## Effective electron mass and minimum direct gap in crystals that contain germanium from calculations

I calculated the effective electron mass and minimum direct gap of 8 crystals that contain germanium with LDA. The program used was PySCF. The results are collected in the table. The structures used here come from an earlier relaxation with rev-vdW-DF2. The calculations did not produce the mean atomic mass. It was worked out from the formula.

```
crystal           electron mass (mₑ)  mean atomic mass (u)  minimum direct gap (eV)
Ge8Se7S (Cm)                    0.23                 72.87                      0.8
GeSnSe2 (Pmc2_1)                0.24                 87.32                      0.8
Ge4Se3S (Pmm2)                  0.24                 69.94                      0.6
Ge4SeS3 (Pm)                    0.25                 58.21                      1.1
GeI2 (CdI2 type)                0.27                108.81                      1.9
Ge3Sn5O8 (Cm)                   0.36                 58.71                      1.5
GeSnCl4 (C2/m)                  0.54                 55.52                      2.4
Sc4GeTe7 (P-3m1)                0.59                 95.47                      1.0
```

Of all crystals in the table, Sc4GeTe7 has the largest effective electron mass, at 0.59 mₑ. Ge8Se7S has the smallest effective electron mass, at 0.23 mₑ. When the minimum direct gap is larger, the effective electron mass is usually larger too. One exception can be seen when GeI2 is compared with Sc4GeTe7. GeI2 has the larger minimum direct gap, 1.9 eV against 1.0 eV. But its effective electron mass is smaller, 0.27 mₑ against 0.59 mₑ. The 4 crystals that contain selenium have a mean effective electron mass of 0.24 mₑ. The other crystals have a mean effective electron mass of 0.44 mₑ.